The following table gives the calculated ionisation energy, electron affinity, mean nearest-neighbour distance and surface energy for each of 11 films that contain fluorine. All values were obtained with PBE in the unnamed code.

\begin{tabular}{lrrrrrr}
\hline
crystal & crystal structure & film & ionisation energy (eV) & electron affinity (eV) & mean nearest-neighbour distance (Å) & surface energy (J/m²) \\
\hline
PdPtF6(11-20) & R-3 & 13.2 Å & 7.93 & 7.91 & 1.9619 & 0.4 \\
Au4N3F3(100) & C2 & 9.0 Å & 6.03 & 5.73 & 1.9835 & 0.5 \\
CdF2(111) & fluorite & 9.5 Å & 8.28 & 5.16 & 2.3738 & 0.3 \\
NaFeF3(110) & Cmcm & 6.0 Å & 3.91 & 3.54 & 2.0333 & 0.3 \\
Cs2YAgF6(110) & Fm-3m & 6.6 Å & 6.01 & 2.95 & 2.3470 & 0.2 \\
SnF2(001) & P4\_12\_12 & 19.3 Å & 5.95 & 2.59 & 2.1064 & 0.2 \\
BaCdPF(100) & P4/nmm & 8.7 Å & 3.69 & 2.55 & 2.5827 & 0.6 \\
CaIF(11-20) & P6\_3/mmc & 5.5 Å & 5.90 & 2.05 & 2.4953 & 0.1 \\
RbTlSnF6(11-20) & P3m1 & 6.2 Å & 6.81 & 1.97 & 2.1388 & 0.2 \\
SrF2(311) & fluorite & 5.3 Å & 6.17 & 1.43 & 2.3147 & 0.9 \\
BaF2(001) & Pnma & 16.0 Å & 6.81 & 0.95 & 2.6103 & 0.4 \\
\hline
\end{tabular}

Of the crystals in the table, PdPtF6(11-20) has the largest electron affinity, at 7.91 eV, and BaF2(001) the smallest, at 0.95 eV. A general tendency may be observed here: the larger the electron affinity, the smaller, as a rule, the mean nearest-neighbour distance. Consider, as a counterexample, CdF2(111) and SnF2(001). The electron affinity is 5.16 eV for CdF2(111) and 2.59 eV for SnF2(001), whereas the mean nearest-neighbour distance is 2.3738 Å and 2.1064 Å, so the mean nearest-neighbour distance of CdF2(111) is larger despite its larger electron affinity. The tendency also fails for BaCdPF(100) compared with SrF2(311). The electron affinity of BaCdPF(100) is larger, 2.55 eV as opposed to 1.43 eV, yet BaCdPF(100) has the larger mean nearest-neighbour distance, 2.5827 Å as against 2.3147 Å. For SnF2(001) and BaCdPF(100), the electron affinities are nearly equal (2.59 eV, 2.55 eV), whereas the mean nearest-neighbour distances, 2.1064 Å and 2.5827 Å, differ markedly.